Lattice parameter a and basal-plane lattice thermal conductivity at 300 K across crystals with the wurtzite structure

This page lists the lattice parameter a and basal-plane lattice thermal conductivity at 300 K of 8 crystals with the wurtzite structure. I calculated all values with PET-OMat-S in UPET.

\begin{tabular}{lrr}
\hline
crystal & a (Å) & basal-plane lattice thermal conductivity at 300 K (W/(m K)) \\
\hline
BeO & 2.72 & 298.1 \\
SiC & 3.09 & 424.2 \\
BP & 3.20 & 378.6 \\
AlP & 3.89 & 82.0 \\
ZnTe & 4.36 & 12.5 \\
InAs & 4.37 & 21.1 \\
GaSb & 4.39 & 17.2 \\
InBi & 4.85 & 4.9 \\
\hline
\end{tabular}

As a rule, the larger the lattice parameter a, the lower the basal-plane lattice thermal conductivity at 300 K, although the trend is not strict. SiC does not fit the trend. Compared with BeO, its lattice parameter a is larger (3.09 Å against 2.72 Å), while its basal-plane lattice thermal conductivity at 300 K is higher (424.2 W/(m K) against 298.1 W/(m K)). Lattice parameter a ranges from 2.72 Å for BeO up to 4.85 Å for InBi.